For this exercise we took 13 crystals of space group C2/m that contain carbon and calculated their shear modulus, volume per atom and maximum zone-centre phonon frequency without LO shift with MACE-MPA-0, using MACE 0.3.16. The results are in the table.

| crystal | shear modulus (GPa) | volume per atom (Å³) | max. phonon at Γ, no LO shift (cm⁻¹) |
|---|---|---|---|
| Pb6C5 | 28 | 18.567 | 355.07 |
| Ta2Nb4C3 | 99 | 13.987 | 605.67 |
| ZrHf5C6 | 201 | 12.681 | 648.60 |
| Zr3CN2 | 162 | 12.463 | 537.98 |
| Zr6CN5 | 145 | 12.351 | 524.90 |
| Zr2Ta3C5 | 217 | 11.851 | 667.35 |
| Hf6CN5 | 151 | 11.737 | 539.06 |
| HfTiNb2C4 | 190 | 11.404 | 693.57 |
| Ta3Nb2C5 | 202 | 11.297 | 653.05 |
| Hf2TiWC4 | 206 | 11.287 | 702.92 |
| Ti6C5 | 161 | 11.159 | 709.23 |
| Ti6CN5 | 189 | 9.575 | 640.23 |
| Ta2Cr2CN3 | 115 | 9.455 | 623.30 |

The maximum zone-centre phonon frequency without LO shift and the shear modulus tended to move together. Crystals whose maximum zone-centre phonon frequency without LO shift was higher mostly had a shear modulus that was higher. The trend breaks for Ti6C5 and ZrHf5C6. Although the maximum zone-centre phonon frequency without LO shift of Ti6C5 is higher (709.23 cm⁻¹, compared with 648.60 cm⁻¹ for ZrHf5C6), the shear modulus of Ti6C5 is lower (161 GPa, compared with 201 GPa). Of all the crystals, Zr2Ta3C5 had the highest shear modulus (217 GPa), while Pb6C5 had the lowest (28 GPa).

These results did not show whether each of the crystals can be made in practice, and some of them exist only on paper.